The table lists volume per atom and density for 7 crystals of space group R-3m. All values were calculated with PBEsol in VASP.

```
crystal	volume per atom (Å³)	density (g/cm³)
LiHg3O2	19.3	9.18
ThP2C	16.4	7.75
Y2GaIn2N5	12.6	7.21
VCr4N5	8.4	6.47
Ge5Te2Se3	23.1	6.13
AlCd	19.0	6.10
MgNiO2	9.1	5.26
```

For volume per atom, Ge5Te2Se3 leads with 23.1 Å³. VCr4N5 comes last with 8.4 Å³. Knowing the volume per atom of a crystal here says little about its density. Mean atomic mass divided by volume per atom gives the density. The mass is in u and the volume in Å³. A factor of 1.6605 converts to g/cm³. Compare LiHg3O2 and AlCd. Their volumes per atom are 19.3 Å³ and 19.0 Å³, nearly equal. Their densities are 9.18 g/cm³ and 6.10 g/cm³, clearly apart.